## Results for films with (100) faces that contain boron: work function and density of states near the Fermi level

All values in the table come from PBEsol calculations in Quantum ESPRESSO, and they cover the work function and density of states near the Fermi level of 11 films with (100) faces that contain boron.

```
crystal          crystal structure                    film  work function (eV)  DOS within 0.2 eV of the Fermi level (states/eV per atom)
Co2PtRe3B3(100)                  –  8 Å, Pt at the surface                5.54                                                       0.68
OsB2(100)                     Pmmn                   8.6 Å                5.15                                                       0.23
RuB2(100)                     Pmmn                  11.4 Å                5.12                                                       0.26
Co2Ru3B10(100)                   –  7 Å, Co at the surface                5.08                                                       0.41
NiB(100)                      Cmcm                   8.7 Å                5.04                                                       0.40
Mn3BP2(100)                      –   8 Å, B at the surface                4.99                                                       0.72
AlB2PN2(100)                  Imm2                   4.0 Å                4.73                                                       0.23
V3B4(100)                     Immm                   5.9 Å                4.68                                                       0.52
Ti3MnB2C2(100)                   –  9 Å, Mn at the surface                4.44                                                       0.68
YNi2B2C(100)                I4/mmm                   3.5 Å                4.39                                                       0.51
LaRh2B2C(100)               I4/mmm                   5.8 Å                4.02                                                       0.40
```

For these crystals, the work function does not follow the density of states near the Fermi level in any obvious way.